## Calculated maximum atomic spin moment, distance to the site's neighbours and density of states near the Fermi level of aluminium-doped crystals

The calculations covered 7 aluminium-doped crystals. They were done in the unnamed code with PBE. The table records the maximum atomic spin moment, distance to the site's neighbours and density of states near the Fermi level for each.

\begin{tabular}{lrrrrr}
\hline
crystal & crystal structure & defect & max. spin moment of an atom (μB) & mean distance to neighbours (Å) & DOS within 0.4 eV of the Fermi level (states/eV per atom) \\
\hline
TiNbCo4 & F-43m & Al-doped, cell of 24 atoms & 0.15 & 2.388 & 1.46 \\
Fe2NiPt & P2/m & Al-doped, cell of 32 atoms & 2.85 & 2.649 & 0.98 \\
Mn2HgSn & Pmmm & Al-doped, cell of 32 atoms & 3.49 & 2.856 & 0.66 \\
ZnCuO2 & P-4m2 & Al-doped, cell of 32 atoms & 0.52 & 1.795 & 0.57 \\
Mn3Ni3AsP2 & P-6 & Al-doped, cell of 27 atoms & 2.50 & 2.418 & 0.70 \\
CoNiPt & P3m1 & Al-doped, cell of 27 atoms & 1.87 & 2.640 & 1.20 \\
MgTiSnTe4 & – & Al-doped, sheet, cell of 28 atoms & 0.60 & 2.816 & 0.53 \\
\hline
\end{tabular}

Al-doped Mn2HgSn had the largest distance to the site's neighbours in the table, 2.856 Å. Al-doped ZnCuO2 had the smallest, 1.795 Å. We saw a tendency in the table. Where the maximum atomic spin moment was larger, the distance to the site's neighbours was mostly larger too. Al-doped Mn3Ni3AsP2 went against this. Its maximum atomic spin moment was larger than that of Al-doped MgTiSnTe4 (2.50 μB against 0.60 μB). Yet its distance to the site's neighbours was smaller: 2.418 Å against 2.816 Å.